Each row of the table is one of 8 crystals of space group Immm. The columns hold minimum optical phonon frequency and bulk modulus. These were obtained from calculations with SevenNet-l3i5 in SevenNet.

```
crystal	min. optical phonon at Γ (cm⁻¹)	bulk modulus (GPa)
WSi3O8	-156	241.22
Ti2MoN3	-108	253.31
HfTa3O8	61	245.85
Ta3CrO8	74	180.98
Ti2NbCN2	111	281.53
Zr2HfCN2	118	231.24
ZrTi4N5	146	280.77
Na2CrO2	150	54.30
```

No clear tendency links the bulk modulus to the minimum optical phonon frequency in these data. The bulk modulus is almost equal for WSi3O8 (241.22 GPa) and HfTa3O8 (245.85 GPa). The minimum optical phonon frequency, however, is -156 cm⁻¹ for the first and 61 cm⁻¹ for the second. Of all crystals in the table, Ti2NbCN2 has the highest bulk modulus, with 281.53 GPa. Na2CrO2 has the lowest, with 54.30 GPa.

An imaginary phonon frequency is reported here with a negative sign. Such a frequency marks the structure as unstable in this form.